This exercise uses 9 films with (100) faces that contain nickel. Their net spin moment per atom and mean nearest-neighbour distance come from calculations with PBEsol in VASP 6.6.1.

| crystal | crystal structure | film | net moment per atom (μB) | mean nearest-neighbour distance (Å) |
|---|---|---|---|---|
| Sc2InFeNi(100) | – | 7 Å, Fe at the surface | 0.4 | 2.5377 |
| Ni3CuPd2(100) | – | 13 Å, Cu at the surface | 0.4 | 2.4833 |
| CoNi2Cu2Ru(100) | – | 12 Å, Ru at the surface | 0.5 | 2.4266 |
| Ni2Pd(100) | Immm | 6.5 Å | 0.6 | 2.4389 |
| FeNi3(100) | Pmmn | 8.0 Å | 1.2 | 2.4255 |
| Mn2CoNiP2(100) | Pmn2_1 | 3.4 Å | 1.2 | 2.2584 |
| FeNi(100) | Pmmn | 6.3 Å | 1.7 | 2.3806 |
| Fe3Ni2Pt(100) | Cmmm | 3.6 Å | 1.8 | 2.4100 |
| Mn2NiSi(100) | I-4m2 | 3.6 Å | 2.0 | 2.3438 |

Crystals with a larger net spin moment per atom mostly have a smaller mean nearest-neighbour distance. The trend fails for Fe3Ni2Pt(100) and Mn2CoNiP2(100). Their net spin moment per atom values are 1.8 μB and 1.2 μB. Their mean nearest-neighbour distance values are 2.4100 Å and 2.2584 Å. The mean nearest-neighbour distance of Fe3Ni2Pt(100) is larger, although its net spin moment per atom is larger.